Computed maximum zone-centre phonon frequency without LO shift, lattice parameter c and minimum optical phonon frequency of crystals with the hcp structure

Listed below are 12 crystals with the hcp structure. For each, the maximum zone-centre phonon frequency without LO shift, lattice parameter c and minimum optical phonon frequency were calculated with r2SCAN, using the unnamed plane-wave code.

| crystal | max. phonon at Γ, no LO shift (cm⁻¹) | c (Å) | min. optical phonon at Γ (cm⁻¹) |
|---|---|---|---|
| La | 58.91 | 6.00 | 31.86 |
| Pb | 56.45 | 5.80 | 19.75 |
| Sc | 236.86 | 5.19 | 129.25 |
| Mg | 264.85 | 5.11 | 134.04 |
| Au | 138.86 | 4.81 | 38.06 |
| Ti | 169.77 | 4.64 | 147.89 |
| Pd | 213.55 | 4.63 | 59.02 |
| Ir | 199.14 | 4.42 | 124.45 |
| Cu | 258.53 | 4.13 | 111.20 |
| Ni | 290.45 | 4.08 | 110.38 |
| Fe | 339.28 | 3.84 | 246.15 |
| Be | 713.74 | 3.56 | 475.53 |

A larger lattice parameter c tends to go with a lower maximum zone-centre phonon frequency without LO shift. The rule does not hold for every pair. Mg and Ir go against this tendency. Mg has the larger lattice parameter c of the two (5.11 Å against 4.42 Å). Yet its maximum zone-centre phonon frequency without LO shift is higher (264.85 cm⁻¹ against 199.14 cm⁻¹). The largest lattice parameter c in the table belongs to La, at 6.00 Å. The smallest belongs to Be, at 3.56 Å.